The following table holds calculated values. It gives the maximum atomic spin moment, formation energy and volume per atom for 10 crystals that contain gallium. The calculations used PBE in VASP 6.6.1.

| crystal | structure | max. spin moment of an atom (μB) | formation energy (eV/atom) | volume per atom (Å³) |
|---|---|---|---|---|
| Ba2Ga4Ni5 | Cmce | 0.0 | −0.33 | 18.4 |
| YMn4Ga8 | I4/mmm | 2.3 | −0.25 | 15.5 |
| CeTi2Ga2Sb | P4mm | 0.7 | −0.28 | 21.6 |
| Mn10Ga3As3 | P-62m | 3.2 | −0.07 | 13.8 |
| Y4VGa12 | Im-3m | 0.0 | −0.52 | 19.1 |
| Cr3Ga4Ni9 | Pm-3m | 2.8 | −0.17 | 12.0 |
| MnGa6Fe6 | Immm | 3.6 | −0.15 | 13.8 |
| VMnGaSn2 | Cmce | 2.6 | −0.05 | 17.8 |
| Hf6Al8Ga8Ni7 | Fm-3m | 0.0 | −0.51 | 15.1 |
| Hf3Mn2Ga3 | P6_3/mcm | 2.7 | −0.33 | 16.9 |

5 crystals in the table contain manganese. Their mean maximum atomic spin moment is 2.9 μB. The mean for the other crystals is 0.7 μB. In most cases, the crystal with the higher formation energy also has the larger maximum atomic spin moment. YMn4Ga8 and Hf3Mn2Ga3 form an exception. YMn4Ga8 has the higher formation energy of the two, with −0.25 eV/atom against −0.33 eV/atom. Its maximum atomic spin moment, however, is smaller, with 2.3 μB against 2.7 μB.